# Calculated ionisation energy, band gap and electron affinity for films that contain oxygen

Listed are 8 films that contain oxygen with their ionisation energy, band gap and electron affinity, as calculated in SIESTA 5.4.2 with AM05. The crystal structures had been relaxed with PBEsol beforehand.

```
crystal        crystal structure    film  ionisation energy (eV)  band gap (eV)  electron affinity (eV)
HfO2(001)                 P2_1/c   5.2 Å                     6.9            4.3                   2.659
TaNbO5(010)                   Cm   3.8 Å                     6.4            2.6                   3.792
SiO2(100)                 rutile  10.5 Å                     8.5            4.5                   4.021
TaNO(001)                 P2_1/c   5.1 Å                     6.6            1.9                   4.733
NbCuO3(11-20)               R-3c   5.1 Å                     5.6            1.7                   3.932
Ga2O3(0001)                 R-3c   9.0 Å                     6.9            2.9                   3.926
HfTiO4(100)              P-42_1m   4.7 Å                     7.6            3.7                   3.910
VTlO3(010)                  Pbcm  16.4 Å                     6.7            2.7                   4.024
```

In most pairs of crystals, the one with the higher ionisation energy also had the larger band gap. The comparison of TaNO(001) with TaNbO5(010) ran the other way. With 6.6 eV against 6.4 eV, TaNO(001) had the higher ionisation energy, yet its band gap of 1.9 eV was smaller than the 2.6 eV of TaNbO5(010). Of the crystals listed, SiO2(100) had the highest ionisation energy, 8.5 eV, and NbCuO3(11-20) the lowest ionisation energy, 5.6 eV.